Band gap and minimum optical phonon frequency of crystals that contain nitrogen

This table presents the band gap and minimum optical phonon frequency of 19 crystals that contain nitrogen. The values were computed with PBE using the unnamed plane-wave code.

| crystal | structure | band gap (eV) | min. optical phonon at Γ (cm⁻¹) |
|---|---|---|---|
| Ta2NbN3 | P-62m | 0.0 | 179.0 |
| GaInSbN | P222_1 | 0.0 | -49.1 |
| GaInAsN | I2_12_12_1 | 0.0 | 76.7 |
| Y2ScGaN4 | I4/mmm | 0.0 | -216.7 |
| HfNbN2 | P-6m2 | 0.0 | 131.4 |
| TiMo2N3 | P6_3/mmc | 0.0 | 98.0 |
| TiNb3N4 | Imm2 | 0.0 | 197.5 |
| Ti3InN4 | Pm-3m | 0.0 | 127.0 |
| Sc4InN5 | I4/mmm | 0.3 | 109.4 |
| Sc2AlN3 | I4/mmm | 0.3 | 69.3 |
| Ga3In2N5 | C2 | 0.5 | 134.6 |
| Si2PbN4 | Cc | 0.7 | 74.6 |
| Ca2ZnN2 | I4/mmm | 0.8 | 154.6 |
| GaN | P6_3/mmc | 1.2 | -354.4 |
| La4S3N2 | Pnnm | 1.2 | 37.2 |
| Ge5SnN8 | Pm | 1.3 | 85.1 |
| ScAl2InN4 | P3m1 | 1.6 | 84.9 |
| Ti2N2O | Cmc2_1 | 2.1 | 113.6 |
| Sr2SiN2Cl2 | C2/m | 2.6 | 77.9 |

Within this set, the minimum optical phonon frequency does not follow the band gap in any recognizable way. Splitting the table into the 5 crystals that contain gallium and the remainder gives mean minimum optical phonon frequencies of -81.8 cm⁻¹ and 110.0 cm⁻¹, respectively.

A phonon frequency shown as negative in the table is in fact imaginary, and the occurrence of such a frequency means that this form of the structure is not stable.